# Arsenic vacancies: gap between filled and empty levels and maximum atomic spin moment

For 9 arsenic vacancies, the gap between filled and empty levels and maximum atomic spin moment were calculated at the HSE06 level using VASP 6.6.1. The results are collected in the following table. Before the calculations, each structure was relaxed using PBE.

```
crystal   crystal structure                                                                  defect  gap between filled and empty levels (eV)  max. spin moment of an atom (μB)
InAs                   Imm2  As vacancy, +2.25% biaxial strain in the (110) plane, cell of 31 atoms                                     0.000                             0.041
Al2AsP                P-4m2                                            As vacancy, cell of 31 atoms                                     0.315                             0.042
AlAs            zinc blende                                            As vacancy, cell of 53 atoms                                     0.000                             0.050
CaMgAsBr               Pmm2                                            As vacancy, cell of 31 atoms                                     0.773                             0.056
Al3As2P                  Cm                              As vacancy (site 3 of 4), cell of 35 atoms                                     0.575                             0.061
In3AsP2                Imm2                                            As vacancy, cell of 29 atoms                                     0.249                             0.061
Al5As4P                 R3m                              As vacancy (site 1 of 4), cell of 29 atoms                                     0.000                             0.082
BAs             zinc blende                                            As vacancy, cell of 53 atoms                                     0.000                             0.097
AlGa4As5                 Cm                              As vacancy (site 3 of 5), cell of 29 atoms                                     0.020                             0.163
```

Plotting the gap between filled and empty levels against the maximum atomic spin moment for these entries gives no recognizable trend.